**Calculated change in volume per atom and distance to the site's neighbours for point defects in crystals that contain gallium**

With r2SCAN in VASP 6.6.1, we calculate the change in volume per atom and distance to the site's neighbours of 14 point defects in crystals that contain gallium and list them below.

```
crystal,crystal structure,defect,change in volume (%),mean distance to neighbours (Å)
AlGaB4N6,Pm,"Ge-doped, cell of 24 atoms",6.30,1.866
GaN,zinc blende,"Mn-doped, cell of 32 atoms",0.35,1.983
Ga3PN2,R3,"Ge-doped, cell of 24 atoms",0.97,2.199
GaBP2,P-4m2,10% Si,-0.78,2.237
Ga4GeO8,C2/m,12.5% Pb,6.29,2.264
GaIn5N6,P31m,"Hg-doped, cell of 36 atoms",0.64,2.318
AlGa4As4P,R3m,"Sb-doped, cell of 30 atoms",1.67,2.583
Al7GaSb4As4,Cm,12.5% Sn,-0.01,2.627
Ga2SbAs,R3m,"Hg-doped, cell of 28 atoms",0.85,2.682
Ga3In2As5,R3m,"Pb-doped, cell of 30 atoms",1.89,2.728
AlGa2SbAs2,P3m1,"Te-doped, cell of 24 atoms",3.28,2.748
GaSb,zinc blende,25% Cd,4.15,2.761
GaW3,Pm-3n,"Zn-doped, cell of 32 atoms",-0.10,2.772
GaInSb2,P3m1,"Cd-doped, cell of 36 atoms",-0.60,2.776
```

The change in volume per atom does not follow the distance to the site's neighbours in any clear way across these crystals.